### Crystals that contain oxygen and their computed minimum direct gaps

I calculated the minimum direct gaps of 10 crystals that contain oxygen with HSEsol, using the unnamed code, and put the results in the table below. All geometries had been relaxed with PBE before I ran these calculations. The average atomic mass is fixed by the formula, so it doesn't depend on the calculations.

| crystal | structure | mean atomic mass (u) | minimum direct gap (eV) |
|---|---|---|---|
| TiO2 | I4_1/amd | 26.6 | 3.869 |
| ScAlO3 | R-3c | 24.0 | 5.689 |
| Zr3HfO8 | I-42m | 48.3 | 5.809 |
| Ba2TiSnO6 | P4/mmm | 53.7 | 3.405 |
| Ti4SN4O | Cm | 29.6 | 2.951 |
| ZrSn3O8 | P2 | 47.9 | 3.761 |
| AlInO3 | R32 | 38.0 | 4.152 |
| Sr2HfSnO6 | P4/mmm | 56.8 | 4.317 |
| LaAgO2 | P6_3/mmc | 69.7 | 4.252 |
| LaTi2CuO6 | P4/mmm | 39.4 | 3.271 |

I get the largest minimum direct gap for Zr3HfO8, 5.809 eV, and the smallest minimum direct gap for Ti4SN4O, 2.951 eV. For these entries the mean atomic mass and the minimum direct gap look unrelated, at least without a clear trend one way or the other. Zr3HfO8 and ZrSn3O8 have nearly the same mean atomic mass (48.3 u and 47.9 u), but their minimum direct gap differs clearly: 5.809 eV against 3.761 eV. Taking only the 4 crystals that contain titanium, the average minimum direct gap is 3.374 eV. The remaining crystals average 4.663 eV.